## Computed formation energies of crystals of space group R3m

This table gives calculated values of the formation energies for 8 crystals of space group R3m. The calculations used PBEsol and were carried out in Quantum ESPRESSO. The column for mean atomic mass is derived from the composition of each crystal rather than from the calculations.

```json
[
  {"crystal": "Y2Al2Ga3N7", "mean atomic mass (u)": 38.5, "formation energy (eV/atom)": -0.835},
  {"crystal": "Hf2NiPtSn2", "mean atomic mass (u)": 141.4, "formation energy (eV/atom)": -0.824},
  {"crystal": "Cd5Hg2S7", "mean atomic mass (u)": 84.8, "formation energy (eV/atom)": -0.498},
  {"crystal": "Al2In5Sb2P5", "mean atomic mass (u)": 73.3, "formation energy (eV/atom)": -0.188},
  {"crystal": "Ga2In5SbAs6", "mean atomic mass (u)": 91.8, "formation energy (eV/atom)": -0.173},
  {"crystal": "Li4In2CoAg", "mean atomic mass (u)": 53.0, "formation energy (eV/atom)": -0.150},
  {"crystal": "Al2In3Sb4P", "mean atomic mass (u)": 91.6, "formation energy (eV/atom)": -0.075},
  {"crystal": "ZnSnN2", "mean atomic mass (u)": 53.0, "formation energy (eV/atom)": 0.029}
]
```

The values given here reveal no systematic dependence of the mean atomic mass on the formation energy. Taken as a group, the 4 crystals that contain indium reach a mean formation energy of −0.146 eV/atom. The mean for the rest of the table is −0.532 eV/atom. The values of the formation energy span the interval between −0.835 eV/atom, found for Y2Al2Ga3N7, and 0.029 eV/atom, found for ZnSnN2.